### Computed elastic constant C11, Young's modulus and bulk modulus for crystals of two elements

Using revPBE+D3(BJ) as implemented in Quantum ESPRESSO 7.5, we computed the elastic constant C11, Young's modulus and bulk modulus of 11 crystals of two elements. The table below summarizes these values.

| crystal | C11 (GPa) | Young's modulus (GPa) | bulk modulus (GPa) |
|---|---|---|---|
| MgO (rock salt) | 316 | 314.58 | 160.24 |
| CaO (rock salt) | 228 | 192.48 | 110.75 |
| SrO (rock salt) | 177 | 142.69 | 87.62 |
| BaO (rock salt) | 126 | 94.96 | 70.49 |
| ZnTe (zinc blende) | 70 | 58.25 | 51.28 |
| HgSe (zinc blende) | 56 | 29.67 | 49.00 |
| Li3Au (Fm-3m) | 50 | 37.24 | 47.07 |
| HgTe (zinc blende) | 48 | 29.77 | 41.06 |
| MgTe (zinc blende) | 47 | 29.45 | 39.17 |
| Li3Cd (Fm-3m) | 32 | 29.19 | 27.99 |
| ZnCl2 (P4_2/nmc) | 60 | 27.51 | 21.47 |

- As a rule, though not without exceptions, a higher Young's modulus goes along with a higher bulk modulus in this set.
- An exception is Li3Au: its Young's modulus is higher than that of HgSe (37.24 GPa against 29.67 GPa), yet its bulk modulus is lower (47.07 GPa against 49.00 GPa).
- The bulk modulus ranges from 21.47 GPa for ZnCl2 up to 160.24 GPa for MgO.